# Results for point defects in crystals that contain indium: maximum gap near the Fermi level and defect formation energy

Calculations with r2SCAN in VASP 6.6.1 yield the maximum gap near the Fermi level and defect formation energy of the 11 point defects in crystals that contain indium in the table.

```
crystal        crystal structure                                                      defect  max. gap near the Fermi level (eV)  defect formation energy (eV)
Ga2In2Te5S                    Cm  S-on-Te antisite (next to 1 Ga and 2 In), cell of 30 atoms                               0.222                         -0.51
InAgSe2                    I-42d                           Cu interstitial, cell of 33 atoms                               0.246                          1.59
In2CuAgTe2Se2                 C2                           Se interstitial, cell of 33 atoms                               0.370                          1.17
InCuO2                      R-3m                         In-on-Cu antisite, cell of 28 atoms                               0.424                          0.28
MgIn4CdSe8                 F-43m                         Mg-on-In antisite, cell of 28 atoms                               1.079                         -0.28
AlIn2N3                       Cm                   N vacancy (site 4 of 6), cell of 23 atoms                               1.491                          1.72
Sc3Ga2InN6                    Cm           Sc-on-Ga antisite (site 1 of 2), cell of 24 atoms                               1.585                         -3.96
InHO2                     Pmn2_1                   O vacancy (site 2 of 2), cell of 31 atoms                               2.013                          4.53
ScAlGa3InN6                   R3         N vacancy (next to 3 Ga and 1 In), cell of 23 atoms                               2.162                          3.24
TaInO4                      P2/c                           Cu interstitial, cell of 25 atoms                               2.311                          4.31
AlInO3                       R3c                         Al-on-In antisite, cell of 40 atoms                               3.282                         -3.13
```

In this table, the defect formation energy and the maximum gap near the Fermi level show no clear connection.

Each defect is neutral, and its energy refers to exchange of atoms with the pure elements.